### Table of work function and density of states near the Fermi level for films with (010) faces that contain silicon

The work function and density of states near the Fermi level listed here for 8 films with (010) faces that contain silicon are calculated values (r2SCAN+rVV10, VASP 6.6.1). Before the property calculations, each structure was relaxed with PBE.

```json
[
  {"crystal": "W3Si5Ge(010)", "crystal structure": "Fmm2", "film": "20.7 Å", "work function (eV)": 4.341, "DOS within 0.2 eV of the Fermi level (states/eV per atom)": 0.3},
  {"crystal": "WSiGe(010)", "crystal structure": "Cmcm", "film": "12.1 Å", "work function (eV)": 4.452, "DOS within 0.2 eV of the Fermi level (states/eV per atom)": 0.4},
  {"crystal": "ZrTiSi4(010)", "crystal structure": "P2_1/m", "film": "7.3 Å", "work function (eV)": 4.477, "DOS within 0.2 eV of the Fermi level (states/eV per atom)": 0.4},
  {"crystal": "NbWSi4(010)", "crystal structure": "Cmmm", "film": "4.0 Å", "work function (eV)": 4.545, "DOS within 0.2 eV of the Fermi level (states/eV per atom)": 1.0},
  {"crystal": "VW3Si8(010)", "crystal structure": "Immm", "film": "11.8 Å", "work function (eV)": 4.615, "DOS within 0.2 eV of the Fermi level (states/eV per atom)": 0.5},
  {"crystal": "TiIrSi2(010)", "crystal structure": "Pmc2_1", "film": "14.0 Å", "work function (eV)": 4.790, "DOS within 0.2 eV of the Fermi level (states/eV per atom)": 0.6},
  {"crystal": "PtW2Si2Ge(010)", "crystal structure": "–", "film": "8 Å, Pt at the surface", "work function (eV)": 4.835, "DOS within 0.2 eV of the Fermi level (states/eV per atom)": 0.7},
  {"crystal": "PtSi(010)", "crystal structure": "Pnma", "film": "3.6 Å", "work function (eV)": 5.238, "DOS within 0.2 eV of the Fermi level (states/eV per atom)": 0.6}
]
```

Crystals with a higher density of states near the Fermi level tend to have a larger work function. An exception: NbWSi4(010) has a higher density of states near the Fermi level than PtSi(010) (1.0 states/eV per atom against 0.6 states/eV per atom), yet its work function is smaller (4.545 eV against 5.238 eV). The density of states near the Fermi level ranges from 0.3 states/eV per atom for W3Si5Ge(010) to 1.0 states/eV per atom for NbWSi4(010).